## Minimum direct gap and effective electron mass across a set of sheets that contain molybdenum

For this report, 6 sheets that contain molybdenum were studied. Their minimum direct gap and effective electron mass, as calculated with GLLB-SC in GPAW, are shown in the table. The crystal structures used here had been relaxed beforehand with a different method, rev-vdW-DF2.

| crystal | form | minimum direct gap (eV) | electron mass (mₑ) |
|---|---|---|---|
| MoO3 | single layer | 4.1 | 0.7 |
| MoTeSe | 3 layers | 1.5 | 0.6 |
| MoSe2 | 2 layers | 2.0 | 0.7 |
| Mo2SeS3 | single layer | 2.3 | 0.5 |
| MoS2 | single layer | 2.4 | 0.5 |
| MoTe2 | 2 layers | 1.5 | 0.5 |

Knowing the minimum direct gap of a crystal here does not say much about its effective electron mass.